This page collects calculated mean nearest-neighbour distance and lattice parameter c for 6 crystals of space group P-3c1 that contain oxygen. The calculations were carried out in UPET at the PET-MAD-S 1.6 level.

```
crystal	mean nearest-neighbour distance (Å)	c (Å)
Mg4As2O9	1.8768	13.526
Mg4Sb2O9	1.9935	13.974
Ta2Zn4O9	1.9460	14.111
Mg4Bi2O9	2.0579	14.235
Mg4V2O9	1.8785	13.605
Mg4Ta2O9	1.9650	14.000
```

When the crystals are compared by mean nearest-neighbour distance, those with the larger values are mostly found to have a larger lattice parameter c too. An exception is found for Mg4Sb2O9 and Ta2Zn4O9: the mean nearest-neighbour distance of Mg4Sb2O9 is larger (1.9935 Å against 1.9460 Å), yet its lattice parameter c is smaller (13.974 Å against 14.111 Å).